Results for crystals that contain gallium: band gaps

For 15 crystals that contain gallium, the band gaps were calculated with revPBE. The calculations were performed with FLEUR, and the results are collected in the table. The structures used here were obtained from a previous relaxation with PBEsol. Mean atomic masses were obtained from the chemical formulas rather than from the calculations. No conclusion about the synthesis of all of these crystals can be drawn from calculations of this type, and some of them have been described only on paper.

<table>
<tr><th>crystal</th><th>structure</th><th>band gap (eV)</th><th>mean atomic mass (u)</th></tr>
<tr><td>Ga3AlN4</td><td>P3m1</td><td>2.40</td><td>37</td></tr>
<tr><td>GaP</td><td>zinc blende</td><td>1.66</td><td>50</td></tr>
<tr><td>Al2GaInN4</td><td>P4/mmm</td><td>1.30</td><td>37</td></tr>
<tr><td>SrGaGeH</td><td>P3m1</td><td>0.54</td><td>58</td></tr>
<tr><td>SrGaSnH</td><td>P3m1</td><td>0.51</td><td>69</td></tr>
<tr><td>SrGaSiH</td><td>P3m1</td><td>0.42</td><td>47</td></tr>
<tr><td>Y3Sc2GaN6</td><td>P3m1</td><td>0.35</td><td>43</td></tr>
<tr><td>BaGaGeH</td><td>P3m1</td><td>0.32</td><td>70</td></tr>
<tr><td>GaInBiP</td><td>Pmm2</td><td>0.00</td><td>106</td></tr>
<tr><td>Ga2AsN</td><td>P3m1</td><td>0.00</td><td>57</td></tr>
<tr><td>Ga2Pt9Sn</td><td>P-3m1</td><td>0.00</td><td>168</td></tr>
<tr><td>GaP</td><td>NiAs type</td><td>0.00</td><td>50</td></tr>
<tr><td>TiGa2Ag</td><td>P4/mmm</td><td>0.00</td><td>74</td></tr>
<tr><td>Ga2NiPt</td><td>P4/mmm</td><td>0.00</td><td>98</td></tr>
<tr><td>GaInBi2</td><td>P-4m2</td><td>0.00</td><td>151</td></tr>
</table>

The band gap varies non-monotonically down the group in the series SrGaSiH 0.42 eV, SrGaGeH 0.54 eV, SrGaSnH 0.51 eV. Where the mean atomic mass is higher, the band gap is mostly smaller.

This trend is not followed by BaGaGeH and GaP (NiAs type). For BaGaGeH, the mean atomic mass is 70 u and the band gap is 0.32 eV, while for GaP (NiAs type) they are 50 u and 0.00 eV. Thus the mean atomic mass of BaGaGeH is higher, but its band gap is larger. The 4 crystals that contain nitrogen have a mean band gap of 1.01 eV, whereas the mean for the remaining crystals is 0.31 eV.